Crystals that contain oxygen compared by band gap, effective hole mass, formation energy and mean nearest-neighbour distance

This entry collects calculated values of the band gap, effective hole mass, formation energy and mean nearest-neighbour distance for 12 crystals that contain oxygen. All calculations were carried out in VASP at the PBEsol level.

\begin{tabular}{lrrrr}
\hline
crystal & band gap (eV) & hole mass (mₑ) & formation energy (eV/atom) & mean nearest-neighbour distance (Å) \\
\hline
Li16TaNbP8O (R3) & 1.78 & 1.15 & -0.82 & 2.335 \\
Zn4S3O (Cm) & 0.69 & 0.36 & -0.90 & 2.152 \\
MgGa2In2CdO8 (Pm) & 1.22 & 1.87 & -1.84 & 2.009 \\
LaSb3O8 (Cm) & 1.46 & 2.14 & -1.91 & 2.026 \\
Zn2SiO4 (spinel) & 2.50 & 1.11 & -2.01 & 1.792 \\
Mg4GeSnO8 (P2/m) & 3.09 & 1.70 & -2.37 & 1.983 \\
YScIn2O6 (R3) & 2.70 & 1.52 & -2.63 & 2.112 \\
ZrSiO4 (P-4m2) & 2.01 & 1.89 & -2.70 & 1.887 \\
Sc3BiO6 (R-3) & 3.00 & 1.41 & -3.00 & 2.086 \\
La8TeSe2SO8 (C2/m) & 2.12 & 0.81 & -3.13 & 2.532 \\
SrSc2ZrO6 (P2\_1/c) & 3.03 & 2.45 & -3.29 & 2.015 \\
La2YTaO7 (Cmmm) & 3.19 & 2.08 & -3.40 & 2.142 \\
\hline
\end{tabular}

Among the crystals listed, La2YTaO7 has the largest band gap, at 3.19 eV, and Zn4S3O the smallest, at 0.69 eV. Taken as a whole, the data suggest that a higher formation energy is usually accompanied by a smaller band gap. One departure from this pattern concerns Mg4GeSnO8 and La8TeSe2SO8. The formation energy of Mg4GeSnO8 is higher (-2.37 eV/atom against -3.13 eV/atom), while its band gap is larger (3.09 eV against 2.12 eV). Li16TaNbP8O is a further exception when compared with MgGa2In2CdO8. Its formation energy is higher (-0.82 eV/atom, compared with -1.84 eV/atom for MgGa2In2CdO8), whereas its band gap is larger (1.78 eV, compared with 1.22 eV). Averaged over the 3 crystals that contain scandium, the band gap is 2.91 eV. For the others it is 2.01 eV.

These results do not indicate whether every crystal listed can be prepared. Some of them have not been made and exist only in calculations.